## Crystals of four elements: formation energy and minimum direct gap

For 7 crystals of four elements, formation energy and minimum direct gap as calculated with PBEsol using VASP 6.6.1.

```
crystal	formation energy (eV/atom)	minimum direct gap (eV)
Zr2TiSiO8 (I-4)	-3.29	3.417
YScIn2O6 (R3)	-2.63	2.924
SrCdI2F2 (R-3m)	-2.24	2.547
NaLiTa2O6 (P4/mmm)	-2.67	2.276
MgVAsO6 (Cm)	-2.05	2.231
AlInAsP (Cc)	-0.35	1.206
AlGa3Sb2As2 (Cm)	-0.20	0.150
```

- Formation energy ranges from -3.29 eV/atom for Zr2TiSiO8 to -0.20 eV/atom for AlGa3Sb2As2.
- Where minimum direct gap is larger, formation energy is mostly lower.
- An exception is YScIn2O6: its minimum direct gap is larger than that of NaLiTa2O6 (2.924 eV against 2.276 eV), yet its formation energy is higher (-2.63 eV/atom against -2.67 eV/atom).

Not all crystals listed here are necessarily possible to make. Some exist only on paper, and calculations like these do not settle the question.